Elastic constant C13, basal-plane product of resistivity and mean free path and elastic constant C12 of crystals that contain molybdenum

The table lists the elastic constant C13, basal-plane product of resistivity and mean free path and elastic constant C12 of 13 crystals that contain molybdenum, calculated with r2SCAN in the unnamed plane-wave code.

```
crystal	structure	C13 (GPa)	basal-plane product of resistivity and mean free path (×10⁻¹⁶ Ω m²)	C12 (GPa)
Pd3Mo	I4/mmm	181	7.8	207.4
Mo2AlC	P-6m2	123	8.7	191.5
TaNbMo	P3m1	181	6.0	174.9
TaMo2	P-3m1	202	8.4	173.7
TiTaMo	P3m1	139	10.7	173.6
NbMo2	CdI2 type	192	7.4	166.4
Ti3Cu2Mo	P4/mmm	122	7.8	128.5
WMoC	I-4m2	180	12.3	119.5
Mo2SiP	P-6m2	173	12.6	117.4
Mo2AsP	P-6m2	150	13.3	116.3
TiTaMoP3	P3m1	146	33.5	110.5
TiMoN	P3m1	164	11.4	107.7
ZrMoN	P3m1	140	14.5	102.0
```

In most cases, a crystal with a higher elastic constant C12 has a smaller basal-plane product of resistivity and mean free path. Not all crystals follow this. Mo2AlC has a higher elastic constant C12 than NbMo2 (191.5 GPa against 166.4 GPa) but a larger basal-plane product of resistivity and mean free path (8.7 ×10⁻¹⁶ Ω m² against 7.4 ×10⁻¹⁶ Ω m²).

At 33.5 ×10⁻¹⁶ Ω m², the basal-plane product of resistivity and mean free path of TiTaMoP3 is the largest in the table. At 6.0 ×10⁻¹⁶ Ω m², that of TaNbMo is the smallest. Of the crystals, 3 contain phosphorus. Their mean basal-plane product of resistivity and mean free path is 19.8 ×10⁻¹⁶ Ω m², against 9.5 ×10⁻¹⁶ Ω m² for the others.